**Computed maximum shift of a host atom and outward shift of the neighbours across point defects in crystals that contain tin**

This table covers 11 point defects in crystals that contain tin. It shows maximum shift of a host atom and outward shift of the neighbours. Each value is an LDA result from the unnamed code.

| crystal | crystal structure | defect | max. shift of a host atom (Å) | mean outward shift of neighbours (Å) |
|---|---|---|---|---|
| SiSn | Cm | Sn vacancy (site 3 of 4), cell of 31 atoms | 0.607 | -0.5 |
| GeSn3C2 | I-4m2 | C vacancy, cell of 29 atoms | 0.542 | 0.0 |
| SiGe2SnO8 | C2/m | O vacancy (next to 2 Ge and 1 Si), cell of 35 atoms | 0.441 | 0.0 |
| Hf2SiSnO8 | I-4m2 | Hf vacancy (8-fold site), cell of 23 atoms | 0.402 | 0.3 |
| Si4GeSn3 | P-43m | Si vacancy, cell of 31 atoms | 0.372 | -0.3 |
| SiSn3C4 | P-43m | Sn-on-Si antisite, cell of 32 atoms | 0.227 | 0.2 |
| Cu3Au4PdSn4 | C2/m | Pd-on-Cu antisite (site 1 of 3), cell of 36 atoms | 0.167 | 0.0 |
| Si3Ge3Sn2C2 | R3m | Ge-on-Sn antisite (4-fold site), cell of 30 atoms | 0.163 | -0.2 |
| Si7Ge8Sn | F-43m | Sn-on-Ge antisite (next to 3 Si and 1 Sn), cell of 32 atoms | 0.136 | 0.1 |
| MgSnN2 | R3m | Mg-on-Sn antisite, cell of 64 atoms | 0.073 | 0.0 |
| GeSnSeS3 | C2/m | S-on-Ge antisite, cell of 24 atoms | 0.044 | 0.0 |

Compare outward shift of the neighbours with maximum shift of a host atom. No clear pattern emerges in this table. At the top of the range is the Sn vacancy in SiSn, with the largest maximum shift of a host atom: 0.607 Å. At the bottom is the S-on-Ge antisite in GeSnSeS3, with 0.044 Å.